## Surface energy and mean nearest-neighbour distance for films that contain cobalt

The surface energy and mean nearest-neighbour distance of 12 films that contain cobalt in this table come from PET-MAD-S 1.6 calculations in UPET 0.3.1.

| crystal | crystal structure | film | surface energy (J/m²) | mean nearest-neighbour distance (Å) |
|---|---|---|---|---|
| Co2C(100) | Pnnm | 4.3 Å | 2.77 | 1.84 |
| NbCoO4(110) | C2/m | 10.8 Å | 1.05 | 1.85 |
| CoPtSeO(11-20) | R3m | 7.7 Å | 0.70 | 2.01 |
| Co2NiSi6(10-10) | P-3m1 | 6.5 Å | 2.00 | 2.27 |
| VCoSi(100) | Pnma | 6.0 Å | 3.40 | 2.28 |
| CoIrSiGe(001) | P2_1 | 9.6 Å | 1.36 | 2.30 |
| CoNiGe2(010) | Pmc2_1 | 17.8 Å | 2.10 | 2.31 |
| CoPdSi2(001) | P2_1 | 4.6 Å | 1.14 | 2.33 |
| CoRuSi2(110) | P4/mmm | 6.2 Å | 1.35 | 2.38 |
| Co3Si(0001) | P6_3/mmc | 5.9 Å | 2.41 | 2.38 |
| CoNiRuGe6(11-20) | P3m1 | 6.1 Å | 1.03 | 2.39 |
| TaCo3(111) | Cu3Au type | 10.5 Å | 3.08 | 2.50 |

The surface energy is highest for VCoSi(100), at 3.40 J/m², and lowest for CoPtSeO(11-20), at 0.70 J/m². No clear trend links the surface energy to the mean nearest-neighbour distance in these crystals. With almost equal surface energy (1.05 J/m² and 1.03 J/m²), NbCoO4(110) and CoNiRuGe6(11-20) still differ in mean nearest-neighbour distance, at 1.85 Å and 2.39 Å.